**Crystals that contain hafnium compared by volume per atom and density**

For 10 crystals that contain hafnium, the volume per atom and density below were computed with PBE using the unnamed code. Mean atomic mass comes from the formula, not from the calculations.

```
crystal               volume per atom (Å³)  density (g/cm³)  mean atomic mass (u)
HfMoC2 (R-3m)                        11.35            10.92                    75
HfO2 (I4/mmm)                        11.15            10.45                    70
HfSn2S6 (P-31m)                      27.12             4.14                    68
KHfAs (P4/mmm)                       36.76             4.40                    98
LaHfO (P-6m2)                        21.78             8.47                   111
Hf6Al2O15 (Cmm2)                     11.65             8.46                    59
Mg2Hf (antifluorite)                 27.92             4.50                    76
HfO2 (P2_1/c)                        11.83             9.85                    70
HfTeSe5 (R32)                        29.50             5.64                   100
Hf4C3 (I-43m)                        13.37            13.31                   107
```

Hf4C3 has the highest density in the table, 13.31 g/cm³, and HfSn2S6 the lowest, 4.14 g/cm³. In most pairs of crystals, the one with the higher density has the smaller volume per atom. Compare HfTeSe5 and HfSn2S6: the density is 5.64 g/cm³ against 4.14 g/cm³, so higher for HfTeSe5, but the volume per atom of HfTeSe5, 29.50 Å³, is larger than the 27.12 Å³ of HfSn2S6. Larger volume per atom, yet higher density: the atoms of HfTeSe5 are heavier on average than those of HfSn2S6 (100 u against 68 u). Hf4C3 and HfO2 (I4/mmm) form one more exception, as Hf4C3 has the higher density of the two (13.31 g/cm³ and 10.45 g/cm³) but a larger volume per atom (13.37 Å³ and 11.15 Å³). The higher density of Hf4C3 comes from heavier atoms: 107 u on average, against 70 u for HfO2 (I4/mmm). This outweighs its larger volume per atom.